Here we look at 6 crystals that contain iron. Their degree of spin polarisation near the Fermi level and density of states near the Fermi level were calculated with SCAN, using VASP 6.6.1, and are collected in the table. The structures were not relaxed with the same method: that step was done earlier with PBE. Unlike the other columns, the mean atomic mass comes straight from the formula and not from the calculations.

| crystal | mean atomic mass (u) | degree of spin polarisation (%) | DOS within 0.2 eV of the Fermi level (states/eV per atom) |
|---|---|---|---|
| Fe5Ni3 (Im-3m) | 57 | 75.9 | 1.18 |
| Fe2Ni3Au3 (P-4m2) | 110 | 68.2 | 0.84 |
| Fe2PdPt (P4/mmm) | 103 | 58.1 | 0.61 |
| Fe2Co3Ni3 (P4mm) | 58 | 54.7 | 0.64 |
| Fe3Si (Pm-3n) | 49 | 15.1 | 0.45 |
| AlFe3Mo3Ge (Pm) | 69 | 9.9 | 0.53 |

Crystals with a higher density of states near the Fermi level mostly have a higher degree of spin polarisation near the Fermi level as well. A case that runs against it is Fe2Co3Ni3, whose density of states near the Fermi level of 0.64 states/eV per atom exceeds the 0.61 states/eV per atom of Fe2PdPt, while its degree of spin polarisation near the Fermi level of 54.7 % is lower than the value for Fe2PdPt, 58.1 %. The 3 crystals that contain nickel have a mean degree of spin polarisation near the Fermi level of 66.3 %. The others have a mean of 27.7 %. The highest degree of spin polarisation near the Fermi level in the table is that of Fe5Ni3, at 75.9 %. At the other end stands AlFe3Mo3Ge, with 9.9 %.